Minimum direct gap, mean nearest-neighbour distance and minimum optical phonon frequency for crystals that contain silicon

This page gathers minimum direct gap, mean nearest-neighbour distance and minimum optical phonon frequency for 14 crystals that contain silicon. None of these numbers are measured. They come from r2SCAN calculations run in the unnamed code.

```
crystal       structure  minimum direct gap (eV)  mean nearest-neighbour distance (Å)  min. optical phonon at Γ (cm⁻¹)
CdCu2SiTe4        I-42m                    0.740                                2.595                               45
SiGeSn2          P2_1/m                    0.209                                2.506                               48
Si5Ge6Pb             C2                    0.750                                2.420                               65
SiGe             P6_3mc                    1.039                                2.397                               54
Si4Sn              C2/m                    0.631                                2.395                               69
Si5Ge7               C2                    0.881                                2.389                               92
BeCdSi2As4          I-4                    1.540                                2.358                               79
MgCu2SiSe2S2       Fmm2                    1.670                                2.263                               67
TiSi2C3           I-4m2                    1.119                                1.918                              225
SiGeO4             Pmmm                    3.947                                1.811                              169
Zn4SiGeO8           I-4                    3.090                                1.771                               96
CaMgSi2O6          C2/c                    5.956                                1.729                              114
YScSi2O7             C2                    5.512                                1.724                              125
TiSi2O6              C2                    4.862                                1.639                               89
```

If you compare pairs of crystals, the one with the larger mean nearest-neighbour distance mostly has the lower minimum optical phonon frequency. Compare TiSi2C3 with TiSi2O6: TiSi2C3 has a larger mean nearest-neighbour distance (1.918 Å versus 1.639 Å), and still its minimum optical phonon frequency of 225 cm⁻¹ is higher than the 89 cm⁻¹ of TiSi2O6. The minimum optical phonon frequency ranges from 45 cm⁻¹ for CdCu2SiTe4 up to 225 cm⁻¹ for TiSi2C3. Whether all of these crystals can be made is not something these calculations answer. Some of them exist only on paper so far.